## Net spin moments per atom for a set of crystals of space group Amm2

The net spin moments per atom listed here for 10 crystals of space group Amm2 are calculated values. We obtained them with r2SCAN in VASP 6.6.1. The structures used here are not relaxed with the same method. They were relaxed earlier with PBE+U. The column with the mean atomic mass was not calculated. It is simply worked out from the chemical formula.

| crystal | mean atomic mass (u) | net moment per atom (μB) |
|---|---|---|
| Cs3CrCuO4 | 64.25 | 0.333 |
| Sr3LaCr2O8 | 45.27 | 0.054 |
| SrCr2SnO6 | 40.63 | 0.526 |
| Sr6VMn3O14 | 40.23 | 0.134 |
| Sr6V3MnO14 | 39.89 | 0.166 |
| CaNb5VO16 | 35.28 | 0.000 |
| Ca3LaCr2O8 | 35.08 | 0.040 |
| BaV6O16 | 30.39 | 0.000 |
| SrV6O16 | 28.23 | 0.000 |
| NaV6O15F | 25.55 | 0.000 |

As a rule, the net spin moment per atom is larger where the mean atomic mass is higher. This is a tendency, not a strict law. Sr3LaCr2O8 and Sr6V3MnO14 are an example where the tendency fails: the mean atomic mass of Sr3LaCr2O8 is higher (45.27 u against 39.89 u), and still its net spin moment per atom, 0.054 μB, is smaller than the 0.166 μB found for Sr6V3MnO14. On average, the net spin moment per atom is 0.050 μB for the 6 crystals that contain vanadium, and 0.238 μB for the rest.